Below are the distance to the site's neighbours and maximum atomic spin moment of 10 point defects in crystals that contain carbon. All values were calculated at the PBEsol level with VASP.

```
crystal  crystal structure                                                              defect  mean distance to neighbours (Å)  max. spin moment of an atom (μB)
SiCO4               I4_1md                                                            12.5% Ga                            1.699                               0.3
Na2PdC2              P-3m1  Ga-doped, −2% biaxial strain in the (0001) plane, cell of 30 atoms                            1.844                               0.3
C                     Ia-3                                          Al-doped, cell of 32 atoms                            1.870                               0.3
CO2                   Ima2                                                             12.5% P                            1.936                               0.4
HfSiC2                 R3m                                          Ta-doped, cell of 28 atoms                            2.042                               0.1
SiC               wurtzite                                           H-doped, cell of 48 atoms                            2.109                               0.3
TiCrCN                 R3m                       25% W, +2% biaxial strain in the (0001) plane                            2.126                               1.9
CaCO3                 R-3c                                                              25% Cu                            2.144                               0.6
HfTiC2              P4/mmm                                                              25% Mn                            2.205                               2.4
Ga2Fe6C             P4/mmm                                                              25% Zn                            2.594                               2.2
```

As a rule, though not without exceptions, a larger distance to the site's neighbours goes together with a larger maximum atomic spin moment in this table. Compare Ta-doped HfSiC2 with SiCO4 with 12.5% Ga. The distance to the site's neighbours is 2.042 Å for Ta-doped HfSiC2 and 1.699 Å for SiCO4 with 12.5% Ga, so it is larger for Ta-doped HfSiC2, yet the maximum atomic spin moment of Ta-doped HfSiC2, 0.1 μB, is smaller than the 0.3 μB of SiCO4 with 12.5% Ga. The same departure from the tendency appears for H-doped SiC and CO2 with 12.5% P. Although H-doped SiC has the larger distance to the site's neighbours of the two (2.109 Å versus 1.936 Å), its maximum atomic spin moment is smaller: 0.3 μB against 0.4 μB. At the upper end of the maximum atomic spin moment values is HfTiC2 with 25% Mn with 2.4 μB. At the lower end is Ta-doped HfSiC2 with 0.1 μB. For H-doped SiC the distance to the site's neighbours is 2.109 Å, and for TiCrCN with 25% W it is 2.126 Å, so the two are close. Their maximum atomic spin moments, however, are 0.3 μB and 1.9 μB. A mean maximum atomic spin moment of 0.2 μB is found for the 3 crystals that contain silicon, compared with 1.2 μB for the remainder.